**Comparing maximum gap near the Fermi level and maximum atomic spin moment across point defects in crystals that contain magnesium**

Here we look at 10 point defects in crystals that contain magnesium. For each one the table gives maximum gap near the Fermi level and maximum atomic spin moment, calculated with PBE using Quantum ESPRESSO.

```
crystal      crystal structure                             defect  max. gap near the Fermi level (eV)  max. spin moment of an atom (μB)
MgC2                    I4/mmm          B-doped, cell of 24 atoms                                 0.5                             0.133
MgZn5S6                   P3m1          P-doped, cell of 36 atoms                                 1.7                             0.288
MgZnGa4O8                F-43m       Ga vacancy, cell of 27 atoms                                 2.1                             0.416
Mg2ZnCl6                     –   S-doped, sheet, cell of 27 atoms                                 3.5                             0.466
Li2MgPbP2O8                P-3                            4.17% N                                 3.1                             0.484
Mg2Zn3O5                   R3m                            6.67% N                                 0.8                             0.520
MgZnCl4                      –                    16.7% Cu, sheet                                 3.4                             0.538
MgO                  rock salt          N-doped, cell of 54 atoms                                 3.7                             0.541
MgZnH4O4                     –  Cu-doped, sheet, cell of 40 atoms                                 1.0                             0.652
MgZnSe2                  P-4m2                             25% Fe                                 0.6                             3.264
```

We find no clear trend connecting maximum gap near the Fermi level and maximum atomic spin moment for these crystals. For the maximum atomic spin moment, the two ends of the range are MgZnSe2 with 25% Fe and B-doped MgC2. MgZnSe2 with 25% Fe sits at the top with 3.264 μB, and B-doped MgC2 sits at the bottom with 0.133 μB.